Here are 10 point defects in crystals that contain nickel, each with its density of states near the Fermi level and defect formation energy as calculated using LDA in GPAW 26.7.0.

| crystal | crystal structure | defect | DOS within 0.4 eV of the Fermi level (states/eV per atom) | defect formation energy (eV) |
|---|---|---|---|---|
| CoNiCu | P3m1 | Cu-on-Co antisite, cell of 27 atoms | 1.034 | 0.087 |
| Co2NiGe2 | P3m1 | Co vacancy (next to 3 Co, 6 Ge and 2 Ni), cell of 29 atoms | 0.873 | 0.968 |
| TiCoNi2Si2 | Pmc2_1 | Co vacancy, cell of 23 atoms | 0.752 | 1.640 |
| Ti2NiRuSi2 | R-3m | Ni interstitial, cell of 25 atoms | 0.644 | -0.595 |
| Al4Ni2AgRu | P4/mmm | Ag vacancy, cell of 31 atoms | 0.445 | -0.133 |
| LuNi2B2C | I4/mmm | C vacancy, cell of 29 atoms | 0.394 | 0.917 |
| NiSi2 | fluorite | Si-on-Ni antisite, cell of 24 atoms | 0.284 | 1.800 |
| Al6NiRu | P-6m2 | Ni-on-Al antisite (next to 7 Al, 1 Ni and 3 Ru), cell of 32 atoms | 0.251 | -1.013 |
| Co3NiSi8 | Pm-3m | Si-on-Co antisite, cell of 24 atoms | 0.248 | 3.306 |
| CoNiSi4 | R-3m | Co-on-Ni antisite, cell of 24 atoms | 0.218 | -0.374 |

There is no obvious pattern linking the defect formation energy to the density of states near the Fermi level in this set. No crystal in the table has a defect formation energy above that of the Si-on-Co antisite in Co3NiSi8, which comes to 3.306 eV, and none falls below that of the Ni-on-Al antisite in Al6NiRu, at -1.013 eV. All defects considered are neutral. Their energies are given for atoms swapped with the pure elements.